# Band gap and electron affinity for single layers

Calculations with PBEsol in CP2K gave the band gap and electron affinity shown here. The table contains 8 single layers. Atomic positions and cells were relaxed beforehand with PBE.

```
crystal,band gap (eV),electron affinity (eV)
ZrSnF6,4.96,2.030
As2SeS2,1.94,3.800
P2SeS2,2.14,3.835
Sb2SeS2,1.71,3.839
WS2,1.82,3.943
Bi2SeS2,1.24,3.980
PtS2,1.75,4.547
Zr2TeSe3,0.24,5.499
```

The largest value of the band gap is 4.96 eV, for ZrSnF6. The smallest is 0.24 eV, for Zr2TeSe3. A larger electron affinity tends to go with a smaller band gap. The rule does not hold for every pair. Against the trend, the band gap of P2SeS2 is larger than that of As2SeS2, at 2.14 eV against 1.94 eV. This holds although the electron affinity of P2SeS2 is larger, at 3.835 eV against 3.800 eV.